A comparison of mean nearest-neighbour distance and surface energy in films with (010) faces

For each of 11 films with (010) faces, the mean nearest-neighbour distance and surface energy given in the table were obtained from PET-OMAD-S calculations carried out with UPET.

| crystal | crystal structure | film | mean nearest-neighbour distance (Å) | surface energy (J/m²) |
|---|---|---|---|---|
| BaCSNCl(010) | P2_1/m | 7.0 Å | 1.957 | 0.30 |
| Ca2AgGe(010) | Amm2 | 3.9 Å | 2.767 | 0.67 |
| Ca2GeSn(010) | Amm2 | 9.3 Å | 2.864 | 0.80 |
| HfTiN2(010) | Pmmn | 4.4 Å | 2.102 | 1.40 |
| CaHfPt2(010) | Amm2 | 5.1 Å | 2.699 | 1.41 |
| TiGe2(010) | Fddd | 10.8 Å | 2.593 | 1.58 |
| HfTiC2(010) | Pmmn | 6.8 Å | 2.174 | 1.90 |
| TiNb2N3(010) | Cmcm | 7.6 Å | 2.111 | 2.01 |
| ZrWSi2(010) | Pmc2_1 | 10.0 Å | 2.505 | 2.20 |
| TaMo(010) | Cmmm | 13.8 Å | 2.714 | 2.75 |
| HfTiMo2C4(010) | C2/m | 6.2 Å | 2.049 | 3.09 |

The data do not indicate a systematic dependence of the surface energy on the mean nearest-neighbour distance. The mean surface energy is 0.96 J/m² for the 3 entries that contain calcium and 1.90 J/m² for all other entries.